### Crystals that contain sulfur: calculated density, mean nearest-neighbour distance and band gap

For each of the 17 crystals that contain sulfur below, the density, mean nearest-neighbour distance and band gap were calculated with optB88-vdW, using VASP.

| crystal | density (g/cm³) | mean nearest-neighbour distance (Å) | band gap (eV) |
|---|---|---|---|
| ZrSeS (P3m1) | 4.60 | 2.618 | 0.567 |
| ScS (rock salt) | 3.61 | 2.607 | 0.000 |
| ZnBeS2 (Pmc2_1) | 3.36 | 2.174 | 3.195 |
| AlCuS2 (R3m) | 3.39 | 2.244 | 0.000 |
| GeSnS4 (P2/m) | 4.05 | 2.496 | 0.713 |
| Au2S (Pn-3m) | 9.41 | 2.303 | 1.994 |
| NbSnS4 (P-6m2) | 4.41 | 2.566 | 0.000 |
| WS3 (ReO3 type) | 4.51 | 2.345 | 0.000 |
| W2SeS3 (P3m1) | 7.89 | 2.449 | 0.935 |
| MoSO (P4/nmm) | 5.64 | 2.265 | 0.000 |
| ZnCdHg2S4 (P-42m) | 5.93 | 2.448 | 0.251 |
| CoSbS (Pmn2_1) | 6.77 | 2.361 | 0.000 |
| HfS2 (Fd-3m) | 5.90 | 2.553 | 0.602 |
| MgS (P4_2/mnm) | 1.97 | 2.432 | 3.374 |
| MgZnS2 (P4/mmm) | 3.71 | 2.581 | 0.000 |
| Mo2SeS3 (P3m1) | 5.36 | 2.443 | 0.738 |
| PtS (P4_2/mmc) | 9.88 | 2.340 | 0.278 |

In this table there is no clear relation between the mean nearest-neighbour distance and the band gap. The largest mean nearest-neighbour distance here belongs to ZrSeS (2.618 Å), and the smallest to ZnBeS2 (2.174 Å).